HSE06 calculations in the unnamed plane-wave code gave the volume per atom, density, bulk modulus and formation energy listed here for 13 crystals of three elements.

| crystal | structure | volume per atom (Å³) | density (g/cm³) | bulk modulus (GPa) | formation energy (eV/atom) |
|---|---|---|---|---|---|
| NbRhIr2 | P4/mmm | 14.47 | 16.644 | 333.8 | -0.76 |
| TaNb3B4 | Pm-3m | 12.04 | 8.667 | 256.5 | -0.75 |
| GaIrO4 | I4_1md | 10.18 | 8.857 | 255.6 | -1.13 |
| TiMoN | Imma | 11.76 | 7.430 | 254.6 | -0.85 |
| NbAl5Ir2 | I4/mmm | 14.84 | 8.563 | 169.4 | -0.81 |
| LuTaO4 | Cmc2_1 | 13.09 | 8.876 | 116.5 | -3.27 |
| CuBiO2 | R-3m | 17.18 | 7.358 | 109.5 | -0.79 |
| SrPdGe3 | I4mm | 20.63 | 6.630 | 78.4 | -0.59 |
| CdGeSe2 | P4/mmm | 22.54 | 6.316 | 66.4 | -0.38 |
| InCuSn | half-Heusler | 21.77 | 7.552 | 64.3 | -0.02 |
| Cd8Cu3Pt | Pm-3m | 21.08 | 8.435 | 61.9 | 0.00 |
| Y3Mg2In | P-3m1 | 27.00 | 4.408 | 50.8 | -0.35 |
| Al2CdTe4 | P-42m | 32.84 | 4.888 | 32.5 | -0.59 |

In most cases, a crystal with a larger volume per atom also has a higher formation energy. One exception is Al2CdTe4 compared with Cd8Cu3Pt: a larger volume per atom (32.84 Å³ against 21.08 Å³), but a lower formation energy (-0.59 eV/atom against 0.00 eV/atom).